I used VASP with PBEsol to calculate the Debye temperature, lattice parameter a and refractive index for 9 crystals of space group P-4m2 that contain tellurium. The table gives the values I obtained.

```json
[
  {"crystal": "CsKMgTe2", "elastic Debye temperature (K)": 131.99, "a (Å)": 5.1688, "long-wavelength refractive index": 2.22},
  {"crystal": "MgCdTe2", "elastic Debye temperature (K)": 167.33, "a (Å)": 4.5826, "long-wavelength refractive index": 2.64},
  {"crystal": "Mg2ZnCdTe4", "elastic Debye temperature (K)": 182.43, "a (Å)": 4.4870, "long-wavelength refractive index": 2.66},
  {"crystal": "MgZnTe2", "elastic Debye temperature (K)": 197.94, "a (Å)": 4.4024, "long-wavelength refractive index": 2.68},
  {"crystal": "ZnBeTe2", "elastic Debye temperature (K)": 267.18, "a (Å)": 4.1190, "long-wavelength refractive index": 2.87},
  {"crystal": "Mg2TeSe", "elastic Debye temperature (K)": 207.01, "a (Å)": 4.3830, "long-wavelength refractive index": 2.29},
  {"crystal": "Mg4Te3Se", "elastic Debye temperature (K)": 193.48, "a (Å)": 4.4769, "long-wavelength refractive index": 2.33},
  {"crystal": "Be2TeSe", "elastic Debye temperature (K)": 379.83, "a (Å)": 3.8068, "long-wavelength refractive index": 2.63},
  {"crystal": "Be4Te3Se", "elastic Debye temperature (K)": 352.46, "a (Å)": 3.8918, "long-wavelength refractive index": 2.69}
]
```

I found the highest Debye temperature for Be2TeSe, at 379.83 K, while the lowest belongs to CsKMgTe2, at 131.99 K. If I sort the crystals by Debye temperature, the order is exactly the reverse of their order by lattice parameter a, without any exception. If I only take the 3 crystals that contain beryllium, the mean Debye temperature is 333.16 K. The other crystals give a mean of 180.03 K.